For 14 crystals of three elements, the densities of states near the Fermi level were calculated with RPBE using SIESTA 5.4.2. The results are collected in the following table. All calculations used structures that had previously been relaxed with r2SCAN. The column for mean atomic mass requires no calculation, since it is determined by the chemical formula.

| crystal | structure | DOS within 0.2 eV of the Fermi level (states/eV per atom) | mean atomic mass (u) |
|---|---|---|---|
| Cu2AgGe | Pm | 0.263 | 76.90 |
| Nb2SiC | Pmc2_1 | 0.384 | 56.48 |
| Pd4Si3Ge | Pm | 0.254 | 72.82 |
| Hf2SiC | Pmc2_1 | 0.219 | 99.27 |
| NbMo3N4 | P-6m2 | 0.349 | 54.60 |
| Ta2VC3 | P-3m1 | 0.413 | 74.81 |
| Ta2MoC3 | P-3m1 | 0.422 | 82.31 |
| LiSnP | P4/nmm | 0.447 | 52.21 |
| Zr3MoN4 | P-6m2 | 0.573 | 53.21 |
| In3Cu3Sn2 | P4mm | 0.385 | 96.56 |
| CuIrW2 | Pmm2 | 0.644 | 155.86 |
| Cu3Sn2Bi3 | P4mm | 0.468 | 131.87 |
| TaNb2P3 | I4/mmm | 0.767 | 76.61 |
| SrSnP | P4/nmm | 0.268 | 79.10 |

Comparing the columns for mean atomic mass and density of states near the Fermi level reveals no consistent trend. Of all crystals listed, TaNb2P3 shows the highest density of states near the Fermi level (0.767 states/eV per atom). At the other end of the range stands Hf2SiC, with 0.219 states/eV per atom.